Formation energy and effective hole mass in crystals of four elements from calculations

This table lists the formation energy and effective hole mass of 8 crystals of four elements. The values were calculated with r2SCAN in GPAW 26.7.0. The calculations did not produce the mean atomic mass. It was worked out from the formula.

```
crystal      structure  formation energy (eV/atom)  hole mass (mₑ)  mean atomic mass (u)
AlInCu2O4         P2/m                      −1.718             1.1                  41.6
Cd4SiSnO8         P2/m                      −1.668             5.7                  51.7
CsYHgSe3          Cmcm                      −1.474             0.5                 109.9
ZrHf3Sn4S16       P2/m                      −1.117             0.7                  67.3
Li2AgSbBr6       Fm-3m                      −0.895             0.3                  72.3
Al2Ga3InAs6       P3m1                      −0.489             0.2                  69.0
Al2Ga5InAs8         Cm                      −0.485             0.2                  69.8
Al3GaSb2As2       Amm2                      −0.392             0.2                  68.0
```

Crystals with a higher formation energy tend to have a smaller effective hole mass. This is a general trend and not a strict rule. The trend does not hold for Cd4SiSnO8 and AlInCu2O4. Cd4SiSnO8 has a formation energy of −1.668 eV/atom, while AlInCu2O4 has −1.718 eV/atom. However, Cd4SiSnO8 has an effective hole mass of 5.7 mₑ, which is larger than the 1.1 mₑ of AlInCu2O4.